## Crystals that contain carbon: band gaps

Below are the band gaps of 8 crystals that contain carbon. The calculations used r2SCAN-L as implemented in VASP 6.6.1. All structures had been relaxed beforehand with r2SCAN+D3(BJ). The column for mean atomic mass comes from the formula, not from the calculations.

| crystal | mean atomic mass (u) | band gap (eV) |
|---|---|---|
| Te2C (Pa-3) | 89 | 1.392 |
| CuH12C4N20F2 (P4nc) | 11 | 1.245 |
| CuH12C4N20Cl2 (P4nc) | 12 | 1.080 |
| CuH12C4Br2N20 (P4nc) | 14 | 0.890 |
| H7C14N2F (P-1) | 9 | 0.244 |
| H7C14N2Cl (P-1) | 10 | 0.152 |
| Te2H3C4NO (P-1) | 31 | 0.000 |
| C4S3N5 (P-1) | 18 | 0.000 |

No clear trend links the mean atomic mass to the band gap across these crystals.